# Volume per atom and band gap in crystals of three elements, computed values

Calculated values only: volume per atom and band gap of 10 crystals of three elements, obtained with GPAW at the r2SCAN+D3(BJ) level. The mean atomic mass is not a calculated result. It follows directly from the formula.

| crystal | structure | volume per atom (Å³) | band gap (eV) | mean atomic mass (u) |
|---|---|---|---|---|
| MgBe7C4 | P-43m | 7.52 | 1.329 | 11.3 |
| Mg2SeS | P3m1 | 24.08 | 3.607 | 39.9 |
| Ca2BrCl3 | P3m1 | 28.62 | 5.505 | 44.4 |
| LiBeSb | P6_3/mmc | 19.03 | 1.250 | 45.9 |
| Al3BAs4 | P-43m | 20.22 | 0.858 | 48.9 |
| Al2SbP | P3m1 | 24.36 | 0.799 | 51.7 |
| Na3AgBr4 | Pm-3m | 24.93 | 1.884 | 62.1 |
| GaIn2Se4 | P3m1 | 27.25 | 0.000 | 87.9 |
| AlAgTe2 | I-42d | 30.10 | 1.761 | 97.5 |
| NbBiTe4 | P2_1/m | 29.87 | 0.000 | 135.4 |

Crystals with a larger volume per atom mostly have a higher mean atomic mass as well, though not in every case. Compare Ca2BrCl3 with Al2SbP. The volume per atom of Ca2BrCl3 is 28.62 Å³, that of Al2SbP 24.36 Å³, and yet the mean atomic mass of Ca2BrCl3 (44.4 u) is lower than that of Al2SbP (51.7 u). Of all entries, AlAgTe2 has the largest volume per atom (30.10 Å³) and MgBe7C4 the smallest (7.52 Å³).